### Computed values of Young's modulus, formation energy and bulk modulus for crystals that contain germanium

In the table I have put together the Young's modulus, formation energy and bulk modulus of 10 crystals that contain germanium. I calculated every value myself in MACE at the MACE-MPA-0 level.

| crystal | structure | Young's modulus (GPa) | formation energy (eV/atom) | bulk modulus (GPa) |
|---|---|---|---|---|
| PdPt7Si4Ge4 | Cm | 145.0 | −0.58 | 162.8 |
| Ni2Pd4Ge2Sn | Pm | 108.0 | −0.45 | 142.7 |
| Zr2Pt2Si3Ge | Pm | 99.2 | −0.64 | 105.5 |
| Co7PtSiGe7 | Cm | 182.1 | −0.30 | 153.1 |
| Ru2SiGe | P2_1/m | 269.0 | −0.44 | 194.3 |
| Nb4Co4SiGe3 | P-43m | 211.7 | −0.43 | 195.5 |
| Mg6ZnGeSe8 | C2/m | 95.9 | −1.00 | 62.6 |
| Ru8Si7Ge | R3 | 277.7 | −0.61 | 181.2 |
| Ni2Pt2Si3Ge | Pm | 172.8 | −0.53 | 159.9 |
| Si3Ge2O10 | C2 | 25.1 | −2.48 | 15.8 |

I found the highest formation energy for Co7PtSiGe7, at −0.30 eV/atom, while the lowest belongs to Si3Ge2O10, at −2.48 eV/atom. When I compared the formation energy with the bulk modulus, a higher formation energy was most of the time linked to a higher bulk modulus.

I noticed at least one case that does not fit. With −0.45 eV/atom, the formation energy of Ni2Pd4Ge2Sn is higher than the −0.61 eV/atom of Ru8Si7Ge, but the bulk modulus of Ni2Pd4Ge2Sn is lower, at 142.7 GPa against 181.2 GPa. The comparison of Co7PtSiGe7 with PdPt7Si4Ge4 breaks the tendency too: Co7PtSiGe7 has a higher formation energy, −0.30 eV/atom rather than −0.58 eV/atom, but a bulk modulus that is lower, 153.1 GPa rather than 162.8 GPa.